## Density and mean nearest-neighbour distance of crystals of space group P6_3/mmc

The table below lists the density and mean nearest-neighbour distance of 13 crystals of space group P6_3/mmc, as calculated with MACE-MPA-0 in MACE. The mean atomic mass listed here is derived from the formula, not computed by the workflow.

```
crystal   density (g/cm³)  mean atomic mass (u)  mean nearest-neighbour distance (Å)
Ca2Ge               3.149                 50.93                                3.125
HfMn2              11.243                 96.12                                2.584
Hf4Al3C6            9.168                 66.69                                2.158
In                  6.981                114.82                                3.373
NbCo3               9.163                 67.43                                2.497
ScAl3C3             3.311                 23.13                                2.066
Y2In                5.725                 97.54                                3.200
Zr4Al3C6            5.315                 39.84                                2.180
Ti3Al               4.266                 42.65                                2.829
Ti4Al3C6            4.091                 26.50                                2.071
HfPd3              12.773                124.44                                2.813
VMoN2               7.725                 43.73                                2.102
FeNiGe              8.461                 62.39                                2.420
```

Of the crystals in the table, HfPd3 has the highest density, at 12.773 g/cm³, and Ca2Ge the lowest density, at 3.149 g/cm³. Comparing the columns shows that a higher density mostly accompanies a higher mean atomic mass, even if the pattern has exceptions. Not every pair fits the tendency. The mean atomic mass of In (114.82 u) is higher than that of Hf4Al3C6 (66.69 u), but the density of In, 6.981 g/cm³, is lower than the 9.168 g/cm³ found for Hf4Al3C6. That In is less dense than Hf4Al3C6 while having the heavier atoms is explained entirely by the space per atom. In In it is 27.310 Å³, in Hf4Al3C6 it is 12.079 Å³, and density is the mean atomic mass over the volume per atom. Likewise, Ca2Ge has a higher mean atomic mass than Zr4Al3C6 (50.93 u against 39.84 u), and still the density of Ca2Ge is lower, with 3.149 g/cm³ compared with 5.315 g/cm³. The atoms of Ca2Ge are heavier than those of Zr4Al3C6, yet Ca2Ge is less dense. The reason lies in the volume, since each atom occupies 26.852 Å³ in Ca2Ge and only 12.448 Å³ in Zr4Al3C6, and density follows from mass divided by volume per atom. The crystals HfMn2 and Y2In have nearly the same mean atomic mass (96.12 u and 97.54 u) but clearly different values of density, 11.243 g/cm³ and 5.725 g/cm³ respectively.